# Mean nearest-neighbour distances of crystals that contain gallium

Below are 13 crystals that contain gallium. Their mean nearest-neighbour distances were calculated with PW91. The program was GPAW. Unlike the other values, the mean atomic mass is fixed by the formula.

```json
[
  {"crystal": "GaAlAs2", "structure": "P-4m2", "mean atomic mass (u)": 62, "mean nearest-neighbour distance (Å)": 2.48},
  {"crystal": "Ga2SbP", "structure": "Pmc2_1", "mean atomic mass (u)": 73, "mean nearest-neighbour distance (Å)": 2.48},
  {"crystal": "LaYGa2O6", "structure": "R32", "mean atomic mass (u)": 46, "mean nearest-neighbour distance (Å)": 2.07},
  {"crystal": "GaInSb2", "structure": "P3m1", "mean atomic mass (u)": 107, "mean nearest-neighbour distance (Å)": 2.74},
  {"crystal": "CaZn2Ga2", "structure": "P4/nmm", "mean atomic mass (u)": 62, "mean nearest-neighbour distance (Å)": 2.67},
  {"crystal": "ScGaN2", "structure": "R-3m", "mean atomic mass (u)": 36, "mean nearest-neighbour distance (Å)": 2.19},
  {"crystal": "GaP", "structure": "R-3m", "mean atomic mass (u)": 50, "mean nearest-neighbour distance (Å)": 2.32},
  {"crystal": "Lu2Ga8Fe", "structure": "P4/mmm", "mean atomic mass (u)": 88, "mean nearest-neighbour distance (Å)": 2.73},
  {"crystal": "GaAlAs2", "structure": "P3m1", "mean atomic mass (u)": 62, "mean nearest-neighbour distance (Å)": 2.48},
  {"crystal": "AlGaInAs3", "structure": "P3m1", "mean atomic mass (u)": 73, "mean nearest-neighbour distance (Å)": 2.51},
  {"crystal": "Lu2Ga8Co", "structure": "P4/mmm", "mean atomic mass (u)": 88, "mean nearest-neighbour distance (Å)": 2.74},
  {"crystal": "AlGaInP3", "structure": "P3m1", "mean atomic mass (u)": 51, "mean nearest-neighbour distance (Å)": 2.42},
  {"crystal": "ZnGa2O4", "structure": "spinel", "mean atomic mass (u)": 38, "mean nearest-neighbour distance (Å)": 2.00}
]
```

As a rule, a higher mean atomic mass goes with a larger mean nearest-neighbour distance in this table. The tendency does not hold for Ga2SbP and CaZn2Ga2. The mean atomic mass of Ga2SbP is 73 u, that of CaZn2Ga2 is 62 u. The mean nearest-neighbour distance of Ga2SbP is 2.48 Å, that of CaZn2Ga2 is 2.67 Å, so it is smaller for Ga2SbP.